## Results for crystals of two elements: formation energy and mean nearest-neighbour distance

Calculated values of formation energy and mean nearest-neighbour distance follow for 10 crystals of two elements. Method: PET-OMat-S. Program: UPET 0.3.1.

| crystal | structure | formation energy (eV/atom) | mean nearest-neighbour distance (Å) |
|---|---|---|---|
| ThGa | CsCl type | -0.360 | 3.212 |
| Ni3Ge | Cu3Au type | -0.284 | 2.523 |
| TaRu | Imma | -0.242 | 2.690 |
| IrMo3 | Pm-3n | -0.112 | 2.565 |
| MnGa6 | Cmcm | -0.027 | 2.543 |
| SrLi | CsCl type | 0.027 | 3.672 |
| Au2Pt | P6_3/mmc | 0.103 | 2.720 |
| AlSn3 | P-6m2 | 0.140 | 3.188 |
| Sc2V | P-6m2 | 0.264 | 2.841 |
| Ge3C2 | Imm2 | 0.471 | 2.050 |

The mean nearest-neighbour distance does not follow the formation energy in any clear way in this set. The formation energy ranges from -0.360 eV/atom for ThGa to 0.471 eV/atom for Ge3C2.